The table below gives calculated band gaps for 10 crystals of space group I4/mmm that contain oxygen, obtained with PBEsol as implemented in SIESTA. The calculations use structures previously relaxed with a different method, PBE. Please note that the mean atomic mass is fixed by the formula alone and is not one of the calculated quantities.

| crystal | mean atomic mass (u) | band gap (eV) |
|---|---|---|
| La2CuO4 | 58 | 0.000 |
| KLaZrSnO6 | 48 | 3.681 |
| Ca2CrO4 | 28 | 0.000 |
| Zr3Hf2O10 | 53 | 3.243 |
| CuPt2O3 | 84 | 0.000 |
| Nb2O5 | 38 | 0.856 |
| Ta2O5 | 63 | 1.467 |
| Ba2SrCaZr4O12 | 48 | 3.063 |
| V2O5 | 26 | 0.000 |
| Tl2CuPb2O6 | 89 | 0.000 |

For V2O5 0.000 eV, Nb2O5 0.856 eV, Ta2O5 1.467 eV, the band gap increases without interruption as the changing element moves down its group. The mean atomic mass of a crystal here gives little indication of its band gap. Splitting the table, the 3 crystals that contain zirconium average 3.329 eV in band gap, and the remainder 0.332 eV. Not every crystal in this data set has necessarily been made. The calculations do not settle that question, and some entries are purely theoretical.